# Selected point defects in crystals that contain silicon and their calculated outward shift of the neighbours and maximum shift of a host atom

The table below lists the outward shift of the neighbours and maximum shift of a host atom of 11 point defects in crystals that contain silicon. All values were calculated with rigid-ion Morse in LAMMPS.

```
crystal    crystal structure                                                                        defect  mean outward shift of neighbours (Å)  max. shift of a host atom (Å)
SiGeSn2O8                I-4                             Si-on-Sn antisite (4-fold site), cell of 24 atoms                                -0.276                           0.30
Zr2SiGeO8                I-4                             Ge-on-Zr antisite (site 1 of 2), cell of 24 atoms                                -0.045                           0.21
SiGe3O8                 Cmmm                             Si-on-Ge antisite (site 1 of 2), cell of 24 atoms                                -0.037                           0.05
Si3GeO8                 Cmmm                             Ge-on-Si antisite (site 1 of 2), cell of 24 atoms                                 0.037                           0.05
Si2GeSnO8               Cmm2                             Ge-on-Si antisite (site 1 of 2), cell of 24 atoms                                 0.037                           0.04
Mg2SiGeO6                 R3                                           Ge-on-Si antisite, cell of 40 atoms                                 0.041                           0.07
TiSi3O8                 Cmmm                             Ti-on-Si antisite (site 2 of 2), cell of 24 atoms                                 0.072                           0.09
Si2GeO6                   C2                                           Ge-on-Si antisite, cell of 36 atoms                                 0.102                           0.16
SiGe2SnO8               C2/m                                           Sn-on-Ge antisite, cell of 36 atoms                                 0.108                           0.12
SnSiO4                  Cmmm  Sn-on-Si antisite, +0.8% biaxial strain in the (001) plane, cell of 24 atoms                                 0.132                           0.14
ZrSiO4                I4_1/a                                           Zr-on-Si antisite, cell of 24 atoms                                 0.333                           0.40
```

The values given here reveal no systematic dependence of the outward shift of the neighbours on the maximum shift of a host atom. The largest maximum shift of a host atom in the table belongs to the Zr-on-Si antisite in ZrSiO4, with 0.40 Å. The smallest maximum shift of a host atom is that of the Ge-on-Si antisite in Si2GeSnO8, with 0.04 Å.